## Computed Young's modulus, elastic constant C12 and elastic constant C44 of crystals of space group P-6m2

The table below collects the Young's modulus, elastic constant C12 and elastic constant C44 of 19 crystals of space group P-6m2, all of which were calculated at the PBEsol level with Quantum ESPRESSO.

```
crystal    Young's modulus (GPa)  C12 (GPa)  C44 (GPa)
Zr3MoN4                    307.6      198.8         97
Pb3Te2Se                    53.9       34.0         31
Ba3Te2Se                    43.9       24.2         21
TiMoN2                     555.9      204.1        222
Ta2NbCN2                   538.5      209.0        195
Cs3BrCl2                    14.8       11.0          8
RbBa2PCl2                   31.6       20.2         10
TaW2C3                     598.2      233.5        235
Ta2MoN3                    517.9      187.3        169
RbSr2AsI2                   33.3       18.2         14
Sr3Te2Se                    54.1       25.2         24
Ca3Te2Se                    62.8       27.6         25
YHSe                       168.2       51.0         72
VMo3N4                     540.4      186.7        169
VW3N4                      539.4      200.4        166
MgTiIn2N4                  136.5      189.2         83
VWN2                       600.5      187.5        205
BaLiAs                      60.3       22.3         18
TiNbN2                     467.8      187.9        148
```

At one end of the range of elastic constants C12 stands TaW2C3 with 233.5 GPa, at the other Cs3BrCl2 with 11.0 GPa. Taken together, the entries show the elastic constant C44 growing with the elastic constant C12 in most cases, so that a higher elastic constant C12 mostly goes with a higher elastic constant C44. A counterexample is provided by VW3N4, whose elastic constant C12 is higher than that of VWN2 (200.4 GPa against 187.5 GPa) while its elastic constant C44 is lower (166 GPa against 205 GPa). With almost matching elastic constants C12 of 189.2 GPa and 187.5 GPa, MgTiIn2N4 and VWN2 nonetheless differ distinctly in elastic constant C44 (83 GPa versus 205 GPa). Descending a group in the series Ca3Te2Se 27.6 GPa, Sr3Te2Se 25.2 GPa, Ba3Te2Se 24.2 GPa, with all other elements fixed, one finds the elastic constant C12 decreasing steadily. The 9 crystals that contain nitrogen have a mean elastic constant C12 of 194.5 GPa, compared with 46.7 GPa for the remainder.